The 6 crystals with the Heusler structure in the table come with their effective hole mass, formation energy and effective electron mass. These are r2SCAN results from VASP.

| crystal | hole mass (mₑ) | formation energy (eV/atom) | electron mass (mₑ) |
|---|---|---|---|
| KLi2Sb | 0.273 | -0.6355 | 0.47 |
| CsLi2Sb | 0.260 | -0.4491 | 0.40 |
| Sr2AuP | 0.187 | -1.0389 | 0.17 |
| RbLi2Sb | 0.267 | -0.5513 | 0.44 |
| NaLi2As | 0.328 | -0.7376 | 0.30 |
| Ba2AuP | 0.266 | -1.0618 | 0.17 |

Of all entries, CsLi2Sb has the highest formation energy, -0.4491 eV/atom. Ba2AuP has the lowest one, -1.0618 eV/atom. Where the effective electron mass is larger, the formation energy is usually higher too.

Compare KLi2Sb (effective electron mass 0.47 mₑ, formation energy -0.6355 eV/atom) with CsLi2Sb (effective electron mass 0.40 mₑ, formation energy -0.4491 eV/atom). Here the crystal with the larger effective electron mass has the lower formation energy. In the series KLi2Sb -0.6355 eV/atom, RbLi2Sb -0.5513 eV/atom, CsLi2Sb -0.4491 eV/atom, each heavier element gives a larger value of formation energy. Averaged over the 3 crystals that contain antimony, the formation energy is -0.5453 eV/atom. For the rest it is -0.9461 eV/atom.